Results for films that contain mercury: mean nearest-neighbour distance and band gap

This memo reports the mean nearest-neighbour distance and band gap of 14 films that contain mercury. All values were calculated with PBEsol using the unnamed code.

```
crystal	crystal structure	film	mean nearest-neighbour distance (Å)	band gap (eV)
MgHg2(001)	C2/m	20.3 Å	2.9287	0.00
Mg2CdHg3(001)	–	14 Å, Cd at the surface	2.9554	0.00
AlAuHg(001)	–	9 Å, Hg at the surface	2.7980	0.00
KHg2(100)	Imma	10.2 Å	3.1567	0.00
HgSnPb2(010)	Cm	5.1 Å	3.0620	0.00
HgTe(110)	–	12 Å, Te at the surface	2.7753	0.38
CdHgS2(100)	Pna2_1	14.3 Å	2.4822	0.79
ZnHg3Te2Se2(010)	Cm	6.6 Å	2.5656	0.88
MgCdHg3S5(100)	Imm2	6.2 Å	2.4623	0.91
CdHgTeS(11-20)	R3m	8.7 Å	2.5512	0.92
CdHgTeSe(11-20)	R3m	4.5 Å	2.6200	1.48
Zn4HgTe2Se3(11-20)	R3m	6.2 Å	2.4772	1.52
Zn2Cd2HgS5(11-20)	R3m	8.0 Å	2.3715	1.67
ZnCd2Hg2S5(010)	Cm	4.1 Å	2.3676	1.76
```

The mean nearest-neighbour distance ranges from 2.3676 Å for ZnCd2Hg2S5(010) to 3.1567 Å for KHg2(100). A tendency is apparent: where the mean nearest-neighbour distance is larger, the band gap is usually smaller. This does not hold for CdHgTeSe(11-20) and CdHgS2(100). The mean nearest-neighbour distance is 2.6200 Å for CdHgTeSe(11-20) and 2.4822 Å for CdHgS2(100), whereas the band gap is 1.48 eV for CdHgTeSe(11-20) and 0.79 eV for CdHgS2(100), so that the band gap of CdHgTeSe(11-20) is larger. A close match in mean nearest-neighbour distance does not imply a close match in band gap. The mean nearest-neighbour distance of CdHgS2(100) is 2.4822 Å and that of Zn4HgTe2Se3(11-20) is 2.4772 Å, while the corresponding band gaps are 0.79 eV and 1.52 eV.